Films that contain tantalum, calculated work function and density of states near the Fermi level

For 12 films that contain tantalum, the table gives the work function and density of states near the Fermi level, as calculated with PBEsol in CP2K.

```
crystal             crystal structure                     film  work function (eV)  DOS within 0.2 eV of the Fermi level (states/eV per atom)
Ta2C(11-20)                         –   8 Å, Ta at the surface                 3.7                                                      0.623
HfTa3(010)                       Cmmm                    7.1 Å                 4.9                                                      1.563
TiTaC2(10-10)                    R-3m                    4.5 Å                 4.4                                                      0.705
TaNbSi4(0001)                       –   9 Å, Ta at the surface                 4.4                                                      0.751
TaNbAsP(100)                     Imm2                    6.7 Å                 4.9                                                      0.510
ScTaAlGa(110)                       –   7 Å, Al at the surface                 4.2                                                      0.924
Ta2NbSi2Ge2C2(001)                  –   13 Å, C at the surface                 3.6                                                      0.407
TaNbV3(110)                         –   8 Å, Nb at the surface                 4.1                                                      1.300
TaNi2(001)                     I4/mmm                   15.6 Å                 5.1                                                      0.572
TaSi2(001)                       Fddd                    8.7 Å                 4.6                                                      0.760
Ta2Nb3Rh5(101)                      –  11 Å, Ta at the surface                 4.8                                                      0.646
TaV4(110)                           –    8 Å, V at the surface                 4.3                                                      1.429
```

The highest density of states near the Fermi level belongs to HfTa3(010), at 1.563 states/eV per atom. The lowest belongs to Ta2NbSi2Ge2C2(001), at 0.407 states/eV per atom. Density of states near the Fermi level and work function appear unrelated in these data. Of the crystals, 3 contain carbon. Their mean density of states near the Fermi level is 0.578 states/eV per atom, against 0.939 states/eV per atom for the others.